**Crystals that contain magnesium compared by density, mean nearest-neighbour distance, effective electron mass and formation energy**

Calculated values of density, mean nearest-neighbour distance, effective electron mass and formation energy are tabulated for 14 crystals that contain magnesium. The method is PBE and the program Quantum ESPRESSO 7.5.

| crystal | structure | density (g/cm³) | mean nearest-neighbour distance (Å) | electron mass (mₑ) | formation energy (eV/atom) |
|---|---|---|---|---|---|
| Ba3MgS4 | Pm-3m | 3.8 | 3.13 | 0.17 | -1.737 |
| MgZnCd2Te4 | Cm | 5.0 | 2.76 | 0.09 | -0.548 |
| Mg4CBr4 | I4/mmm | 3.9 | 2.59 | 0.13 | -0.716 |
| MgCd3Se2S2 | P3m1 | 4.4 | 2.58 | 0.12 | -0.784 |
| MgZnSeS | Pmm2 | 3.6 | 2.43 | 0.18 | -1.029 |
| MgF2 | fluorite | 3.3 | 2.16 | 0.49 | -3.371 |
| Mg3Zn2O5 | C2/m | 4.8 | 2.13 | 0.28 | -2.127 |
| MgCdSn2O6 | R3 | 6.2 | 2.09 | 0.22 | -1.724 |
| MgZnSn2O6 | R3 | 5.9 | 2.06 | 0.23 | -1.772 |
| MgCdSn2O6 | Cm | 5.7 | 2.05 | 0.23 | -1.651 |
| MgNiF4 | Cmmm | 3.8 | 2.02 | 2.22 | -2.593 |
| MgZn2O3 | Cmc2_1 | 4.6 | 1.99 | 0.24 | -1.823 |
| MgCdCo4O8 | F-43m | 5.8 | 1.95 | 0.80 | -1.284 |
| Mg3BeO4 | Cm | 2.8 | 1.82 | 0.38 | -2.549 |

There is a general tendency for the effective electron mass to decrease as the mean nearest-neighbour distance increases. MgF2 and MgCdSn2O6 (Cm) go against this: MgF2 has the larger mean nearest-neighbour distance (2.16 Å against 2.05 Å), yet its effective electron mass is larger (0.49 mₑ against 0.23 mₑ). Likewise, MgNiF4 and Mg3BeO4 do not follow the pattern. MgNiF4 has the larger mean nearest-neighbour distance, 2.02 Å against 1.82 Å. Its effective electron mass, however, is larger than the one obtained for Mg3BeO4: 2.22 mₑ compared with 0.38 mₑ. Compare MgNiF4 and MgZn2O3: the mean nearest-neighbour distance is 2.02 Å and 1.99 Å, practically the same, but the effective electron mass is 2.22 mₑ and 0.24 mₑ.